**Results: elastic constant C12 and longitudinal speed of sound of crystals of three elements**

The table below lists the elastic constant C12 and longitudinal speed of sound of 13 crystals of three elements, as calculated with PET-OMat-S in UPET.

```
crystal	C12 (GPa)	longitudinal speed of sound (km/s)
NbMo3N4 (P-6m2)	213.7	8.464
HfTiC2 (P4/mmm)	145.4	7.014
Fe2Co3Pt (P-3m1)	139.5	4.968
Fe3RuSi4 (R3)	128.0	7.323
ZrPd7As2 (I4/mmm)	112.4	4.416
AlNi2Cu2 (R-3m)	104.7	5.440
ZnCuS2 (P3m1)	62.1	4.950
In3P2N (P3m1)	44.3	4.671
Mg4TeSe3 (P-43m)	35.8	4.261
MgZn3Te4 (P-43m)	32.5	3.616
Mg6Sb3As (R-3m)	26.2	4.436
GaAgTe2 (P-4m2)	20.9	3.285
Li6VBr8 (Fm-3m)	15.5	3.345
```

- The elastic constants C12 range from 15.5 GPa for Li6VBr8 to 213.7 GPa for NbMo3N4.
- In general, the elastic constant C12 is higher where the longitudinal speed of sound is higher.
- This does not hold for ZnCuS2 compared with ZrPd7As2. With a higher longitudinal speed of sound, 4.950 km/s versus 4.416 km/s, ZnCuS2 nonetheless has a lower elastic constant C12, 62.1 GPa versus 112.4 GPa.
- The mean elastic constant C12 is 29.7 GPa among the 3 crystals that contain tellurium and 99.2 GPa among those that do not.
- A comparison of ZrPd7As2 and Mg6Sb3As shows that a similar longitudinal speed of sound (4.416 km/s, 4.436 km/s) does not imply a similar elastic constant C12 (112.4 GPa, 26.2 GPa).